Table of density and volume per atom for crystals of space group Fmm2

I ran PBEsol calculations in VASP 6.6.1 for 21 crystals of space group Fmm2, and the table collects the resulting density and volume per atom.

| crystal | density (g/cm³) | volume per atom (Å³) |
|---|---|---|
| Ga2In2TeSe3 | 5.9 | 25.67 |
| Ta2W2CN3 | 15.6 | 10.42 |
| Ta10SiGe5 | 14.1 | 16.18 |
| Al2In2AsP3 | 4.0 | 23.37 |
| Cs2Ni3P2I2 | 4.9 | 28.44 |
| Mg2Hg2Se3S | 5.6 | 26.56 |
| WMo3N4 | 11.0 | 9.97 |
| ZnCu2GeSe2S2 | 5.1 | 19.77 |
| TiAg4Se2S2 | 5.8 | 22.36 |
| W4Mo3 | 15.6 | 15.57 |
| TaNb7P8 | 7.2 | 15.56 |
| Al3InSb2P2 | 4.0 | 25.71 |
| Co2NiPtB2 | 11.6 | 9.35 |
| Fe2CoNi2Pt3 | 14.4 | 12.62 |
| Zr4TaNbMo2N8 | 9.0 | 10.87 |
| AlAg12SiSb2 | 9.5 | 17.43 |
| In4Te2SeS | 6.0 | 28.41 |
| Al2Ga2As3P | 4.2 | 22.14 |
| CdCu2SnSe2S2 | 5.4 | 22.35 |
| Sn2Se3S | 5.8 | 24.00 |
| Rb2Ti2Au2PN3 | 5.2 | 23.57 |

On the whole, the volume per atom goes down as the density goes up: where the density is higher, the volume per atom is usually smaller. In4Te2SeS and Al2Ga2As3P are a case where the trend breaks. Although In4Te2SeS has the higher density, at 6.0 g/cm³ versus 4.2 g/cm³, its volume per atom is larger, at 28.41 Å³ versus 22.14 Å³. In4Te2SeS is the denser crystal even though each of its atoms occupies more space than in Al2Ga2As3P. Its atoms are simply heavier, at 103.19 u on average against 56.14 u. Because density is mean atomic mass over volume per atom, this is enough to put In4Te2SeS ahead. The volume per atom is largest for Cs2Ni3P2I2, with 28.44 Å³, and smallest for Co2NiPtB2, with 9.35 Å³. Averaged over the 3 entries that contain tungsten, the volume per atom is 11.99 Å³, compared with 20.80 Å³ for the remaining ones.